We look at 12 crystals that contain copper. The table gives their density and mean nearest-neighbour distance. The values were calculated in Quantum ESPRESSO with PW91. The mean atomic mass needs no calculation of the crystal. The formula is enough.

```json
[
  {"crystal": "InCu (CsCl type)", "density (g/cm³)": 8.3, "mean atomic mass (u)": 89, "mean nearest-neighbour distance (Å)": 2.85},
  {"crystal": "Na2InCuP2 (P-4m2)", "density (g/cm³)": 3.9, "mean atomic mass (u)": 48, "mean nearest-neighbour distance (Å)": 2.73},
  {"crystal": "LaCu2 (P6/mmm)", "density (g/cm³)": 7.1, "mean atomic mass (u)": 89, "mean nearest-neighbour distance (Å)": 2.72},
  {"crystal": "CuPt3 (Pmmm)", "density (g/cm³)": 18.2, "mean atomic mass (u)": 162, "mean nearest-neighbour distance (Å)": 2.71},
  {"crystal": "MgCuSn (half-Heusler)", "density (g/cm³)": 5.6, "mean atomic mass (u)": 69, "mean nearest-neighbour distance (Å)": 2.70},
  {"crystal": "LiCuSb (P6_3mc)", "density (g/cm³)": 5.8, "mean atomic mass (u)": 64, "mean nearest-neighbour distance (Å)": 2.66},
  {"crystal": "CuSn (NiAs type)", "density (g/cm³)": 7.8, "mean atomic mass (u)": 91, "mean nearest-neighbour distance (Å)": 2.63},
  {"crystal": "CaCu5 (P6/mmm)", "density (g/cm³)": 6.5, "mean atomic mass (u)": 60, "mean nearest-neighbour distance (Å)": 2.58},
  {"crystal": "NbCu (NiAs type)", "density (g/cm³)": 7.8, "mean atomic mass (u)": 78, "mean nearest-neighbour distance (Å)": 2.49},
  {"crystal": "AlCu (NiAs type)", "density (g/cm³)": 4.8, "mean atomic mass (u)": 45, "mean nearest-neighbour distance (Å)": 2.48},
  {"crystal": "NbCu3Se4 (P-43m)", "density (g/cm³)": 5.4, "mean atomic mass (u)": 75, "mean nearest-neighbour distance (Å)": 2.46},
  {"crystal": "VCu3Se4 (P-43m)", "density (g/cm³)": 5.2, "mean atomic mass (u)": 70, "mean nearest-neighbour distance (Å)": 2.38}
]
```

CuPt3 has the highest density in the table, 18.2 g/cm³. The lowest density belongs to Na2InCuP2, with 3.9 g/cm³. Crystals with a higher density mostly have a higher mean atomic mass as well. Compare CaCu5 and NbCu3Se4. The density is higher for CaCu5, 6.5 g/cm³ against 5.4 g/cm³. Still, the mean atomic mass of CaCu5 is lower, 60 u against 75 u. NbCu3Se4 has heavier atoms than CaCu5, yet it is less dense. The reason is the volume per atom, which is 23.1 Å³ for NbCu3Se4 and 15.2 Å³ for CaCu5. Since density is mean atomic mass divided by this volume, the extra room decides the result. The volumes here come from PW91. They are usually slightly larger than measured, so the densities are slightly low.